Here are calculated values for 10 films with (11-20) faces, covering minimum direct gap and surface energy, obtained with r2SCAN using GPAW 26.7.0.

```
crystal         crystal structure    film  minimum direct gap (eV)  surface energy (J/m²)
CsAsF6(11-20)                 R-3   3.7 Å                     6.73                   0.11
KBiS2(11-20)                 R-3m  12.3 Å                     2.22                   0.34
CdPbSeS(11-20)               P3m1   8.1 Å                     1.81                   0.33
Ba2PCl(11-20)                R-3m   4.6 Å                     1.67                   0.53
Sn2TeSe(11-20)               R-3m   4.3 Å                     1.45                   0.15
BaCd2P2(11-20)              P-3m1   4.5 Å                     1.35                   0.64
MgHgSe2(11-20)                R3m   4.3 Å                     2.35                   0.31
Cd2PI(11-20)                 P3m1   8.7 Å                     1.68                   0.26
GaAlAs2(11-20)                R3m  12.2 Å                     1.69                   0.79
BaNa2S2(11-20)              P-3m1   6.8 Å                     2.60                   0.60
```

The surface energy is highest for GaAlAs2(11-20), at 0.79 J/m², and lowest for CsAsF6(11-20), at 0.11 J/m². In this table the minimum direct gap and the surface energy show no clear relation to each other. Cd2PI(11-20) and GaAlAs2(11-20) are close in minimum direct gap (1.68 eV compared with 1.69 eV) while their surface energy values, 0.26 J/m² and 0.79 J/m², are well apart.